For each of 6 crystals that contain oxygen the table gives density of states near the Fermi level, volume per atom and density from r2SCAN+D3(BJ) calculations run in the unnamed plane-wave code.

```
crystal           structure  DOS within 0.2 eV of the Fermi level (states/eV per atom)  volume per atom (Å³)  density (g/cm³)
TaO2              CdI2 type                                                       0.70                12.456              9.5
GaCuO2                 I4mm                                                       0.47                12.635              5.4
IrO2               P4_2/mnm                                                       0.47                10.546             11.8
RbWO3      cubic perovskite                                                       0.21                12.416              8.5
HfIn2CdO6             P-6m2                                                       0.10                13.670              7.5
In2CdSnO6             P-6m2                                                       0.08                13.622              6.8
```

On the whole, the volume per atom is smaller for crystals whose density is higher. An exception: HfIn2CdO6 has a higher density than GaCuO2 (7.5 g/cm³ against 5.4 g/cm³), yet its volume per atom is larger (13.670 Å³ against 12.635 Å³). HfIn2CdO6 has the larger volume per atom but is still the denser of the two, because its mean atomic mass is higher: 62 u against 41 u for GaCuO2.